## Ionisation energy and electron affinity for a set of sheets that contain selenium

Below are ionisation energy and electron affinity of 12 sheets that contain selenium, calculated with PBE using GPAW. The calculations start from structures already relaxed with rev-vdW-DF2.

```
crystal                       form  ionisation energy (eV)  electron affinity (eV)
B2SeC                     3 layers                   3.843                     3.6
SnSe                      4 layers                   4.276                     3.6
GeSe                      3 layers                   4.520                     3.6
Ge2SeS                single layer                   4.604                     3.3
Sb4Te3Se3             single layer                   4.947                     4.3
WSe2       turned 180°, Se over Se                   5.003                     3.5
MoSe2                     2 layers                   5.138                     4.0
PtSnP2Se6                 2 layers                   5.148                     4.3
PtSnSe3S                  2 layers                   5.489                     5.0
ZrSe2                     3 layers                   5.490                     5.3
ZrSn2Se6                  2 layers                   5.730                     5.5
GaSe                  single layer                   5.841                     3.8
```

Crystals with a larger electron affinity mostly have a higher ionisation energy as well. Compare B2SeC with Ge2SeS. B2SeC has the larger electron affinity, 3.6 eV against 3.3 eV, and still its ionisation energy of 3.843 eV is lower than the 4.604 eV of Ge2SeS. The tendency also fails for PtSnSe3S and GaSe. Although PtSnSe3S has the larger electron affinity of the two (5.0 eV versus 3.8 eV), its ionisation energy is lower: 5.489 eV against 5.841 eV. The electron affinity is largest for ZrSn2Se6 and smallest for Ge2SeS, at 5.5 eV and 3.3 eV respectively.